Calculations with PET-OMat-S in UPET were made for 9 point defects in crystals that contain nitrogen, and the distance to the site's neighbours and change in volume per atom obtained from them are listed below.

```
crystal     crystal structure                      defect  mean distance to neighbours (Å)  change in volume (%)
Ge2SnN4                P2_1/m  Ga-doped, cell of 42 atoms                            1.928                   0.4
YGa3N4                  P-43m  Cd-doped, cell of 32 atoms                            2.201                  -0.9
Zr2Hf5N7                 Immm                     7.14% O                            2.365                   0.2
CrMo3N4                 P-3m1   V-doped, cell of 32 atoms                            2.101                   0.0
In4PN3                  P-43m  Ge-doped, cell of 32 atoms                            2.514                   1.1
Li2PNO2                Cmc2_1  Ge-doped, cell of 36 atoms                            1.800                   3.7
Sc2Al2InN5                R3m                     6.67% O                            2.244                   0.2
La2Si3N4O3            P-42_1m                     8.33% B                            1.630                  -1.2
TaNb3C2N2                Pmm2                       25% O                            2.286                   0.0
```

Among the crystals of the table, Ge-doped In4PN3 had the largest distance to the site's neighbours, at 2.514 Å, and La2Si3N4O3 with 8.33% B the smallest, at 1.630 Å. Across these crystals, the change in volume per atom did not follow the distance to the site's neighbours in any recognisable way.